Distance to the site's neighbours and change in volume per atom of point defects in crystals that contain sulfur

Using rev-vdW-DF2 in VASP, we obtained the distance to the site's neighbours and change in volume per atom of 10 point defects in crystals that contain sulfur. The table shows them.

| crystal | crystal structure | defect | mean distance to neighbours (Å) | change in volume (%) |
|---|---|---|---|---|
| W2SeS3 | P3m1 | I-doped, cell of 24 atoms | 2.8040 | 1.578 |
| W5Te4Se2S4 | Cm | 10% Sb | 2.7254 | 3.319 |
| Ni2SbPS6 | P31m | 25% Cu | 2.4386 | 0.155 |
| TaMo3Se3S5 | P3m1 | 11.1% In | 2.6442 | 2.130 |
| Ga8Se5S3 | P3m1 | 12.5% Si | 2.4385 | -1.364 |
| WMoTeS3 | P3m1 | P-doped, cell of 24 atoms | 2.4537 | -0.850 |
| SiSn2S4 | P2_1/c | Au-doped, cell of 28 atoms | 2.4770 | 0.039 |
| PtSn2SeS5 | P3m1 | 25% Sb | 2.7029 | 0.396 |
| Ge4TeSe2S | Pm | 25% Sb | 2.7899 | 0.470 |
| FeS | P4/nmm | 6.25% Sb | 2.5089 | 3.113 |

Change in volume per atom and distance to the site's neighbours mostly rise together. A larger change in volume per atom usually comes with a larger distance to the site's neighbours. FeS with 6.25% Sb and Ge4TeSe2S with 25% Sb go against this trend. The change in volume per atom of FeS with 6.25% Sb is larger (3.113 % against 0.470 %). Yet its distance to the site's neighbours is smaller: 2.5089 Å against 2.7899 Å. I-doped W2SeS3 has the largest distance to the site's neighbours, 2.8040 Å. Ga8Se5S3 with 12.5% Si has the smallest distance to the site's neighbours, 2.4385 Å. The mean distance to the site's neighbours is 2.6841 Å among the 6 crystals that contain selenium and 2.4695 Å among the remaining ones.